## Calculated maximum gap near the Fermi level, outward shift of the neighbours and maximum shift of a host atom in point defects in crystals that contain indium

This table covers 11 point defects in crystals that contain indium. For each crystal it gives maximum gap near the Fermi level, outward shift of the neighbours and maximum shift of a host atom, as calculated with PBEsol in VASP 6.6.1.

```
crystal	crystal structure	defect	max. gap near the Fermi level (eV)	mean outward shift of neighbours (Å)	max. shift of a host atom (Å)
LiInSe2	I-42d	Se-on-Li antisite, cell of 32 atoms	0.219	0.13	0.902
Al3In2As5	R3m	In vacancy (site 2 of 2), cell of 29 atoms	0.320	-0.40	0.459
AlIn2N3	Cm	In vacancy (site 2 of 4), cell of 35 atoms	0.241	0.20	0.282
AlInO3	R3c	In-on-Al antisite, cell of 40 atoms	2.390	0.16	0.193
Al3GaIn2N6	Cm	Ga-on-In antisite (site 1 of 2), cell of 36 atoms	1.634	-0.15	0.159
GaIn3P4	P-43m	In-on-Ga antisite, cell of 32 atoms	0.796	0.15	0.146
AlInP2	R3m	In-on-Al antisite, cell of 28 atoms	1.324	0.14	0.144
AlGa2InAs4	Pm	In-on-Ga antisite (site 1 of 2), cell of 32 atoms	0.240	0.13	0.143
AlGaInP3	P3m1	Ga-on-P antisite (next to 1 Al and 3 Ga), cell of 24 atoms	0.313	0.09	0.130
Sc2InN3	Immm	Sc-on-In antisite, +2.4% biaxial strain in the (001) plane, cell of 30 atoms	0.900	-0.06	0.096
Sc5InN6	P-3m1	In-on-Sc antisite (site 1 of 3), cell of 36 atoms	0.400	0.06	0.082
```

Across this table, knowing the outward shift of the neighbours of a crystal says little about its maximum shift of a host atom. The outward shift of the neighbours ranges from −0.40 Å for the In vacancy in Al3In2As5 to 0.20 Å for the In vacancy in AlIn2N3.